Below, the table shows the density of states near the Fermi level and formation energy of 19 crystals of four elements, as we calculate them with PBEsol in GPAW. The mean atomic mass does not come from the calculations. It follows directly from the chemical formula.

| crystal | DOS within 0.2 eV of the Fermi level (states/eV per atom) | formation energy (eV/atom) | mean atomic mass (u) |
|---|---|---|---|
| TlSbPBr (R3m) | 0.133 | −0.2906 | 109.25 |
| Ba2CeMoO6 (P4/mmm) | 0.321 | −2.7355 | 60.67 |
| VNiSiGe (Pm) | 0.459 | −0.2693 | 52.59 |
| CoNiPtRu3 (P4mm) | 1.351 | 0.1457 | 102.65 |
| RbMn2AsSe (I-4m2) | 0.593 | 0.0144 | 69.85 |
| VCuSeO (Pmm2) | 0.558 | −0.8496 | 52.36 |
| Sr2TiRuO6 (P4/mmm) | 0.346 | −2.5652 | 42.02 |
| ZrHfSiGe (Pmm2) | 0.408 | −0.5958 | 92.61 |
| Li4ZnAg2Ge (R3m) | 0.255 | −0.2731 | 47.69 |
| LaTi2BiO6 (Cm) | 0.217 | −2.6879 | 53.96 |
| MnCo2Ni2W5 (P4/mmm) | 1.159 | 0.2049 | 120.94 |
| Sr2CuBiO6 (Fm-3m) | 0.259 | −1.6216 | 54.38 |
| LuYZrTa (Pmm2) | 0.973 | 0.2311 | 134.01 |
| Y2PCl2F (Pmmm) | 0.210 | −2.0677 | 49.78 |
| Ba2HfTiSe6 (P-3m1) | 0.289 | −1.5658 | 97.48 |
| Fe5Co2NiPd2 (Amm2) | 0.830 | 0.0418 | 66.86 |
| SrCaCdPt2 (Imm2) | 0.433 | −0.7224 | 126.05 |
| BaNa2BrN (P4/mmm) | 0.326 | −0.6981 | 55.44 |
| VMnAlB2 (Amm2) | 0.584 | −0.5542 | 30.90 |

Most crystals follow one pattern here: the higher the density of states near the Fermi level, the higher the formation energy. Sr2TiRuO6 does not follow this trend. Its density of states near the Fermi level is higher than that of TlSbPBr (0.346 states/eV per atom against 0.133 states/eV per atom), but its formation energy is lower (−2.5652 eV/atom against −0.2906 eV/atom). The 3 crystals that contain titanium have a mean formation energy of −2.2730 eV/atom, while the others average −0.6275 eV/atom. LuYZrTa has the highest formation energy in the table (0.2311 eV/atom), and Ba2CeMoO6 has the lowest formation energy (−2.7355 eV/atom). Whether all of these crystals can be made is a question these calculations do not answer, and some of them exist only on paper.